Using PBEsol as implemented in VASP 6.6.1, the volume per atom, effective hole mass and band gap of 6 crystals that contain strontium were calculated. The results are shown below. The mean atomic mass is included for comparison. It follows from the formula and was not calculated.

```
crystal             mean atomic mass (u)  volume per atom (Å³)  hole mass (mₑ)  band gap (eV)
SrZr2PbO6 (I-42m)                   57.3                13.844             1.6          3.336
Sr8Sb4H2O (I4/mmm)                  80.4                28.074             0.4          0.944
BaSr3Si4N8 (Cm)                     39.0                14.028             0.8          2.655
Ba2SrP2O8 (R-3m)                    42.5                13.903             2.1          5.491
BaSrI2F2 (R-3m)                     86.1                31.593             0.7          2.140
SrHf2SnO6 (Pmm2)                    65.9                13.853             0.7          2.780
```

Where the effective hole mass is larger, the band gap is mostly larger as well. Not every pair follows the pattern. For BaSr3Si4N8 and SrHf2SnO6, the effective hole masses are 0.8 mₑ and 0.7 mₑ, so BaSr3Si4N8 has the larger effective hole mass, yet the band gaps are 2.655 eV and 2.780 eV, and the band gap of BaSr3Si4N8 is the smaller one.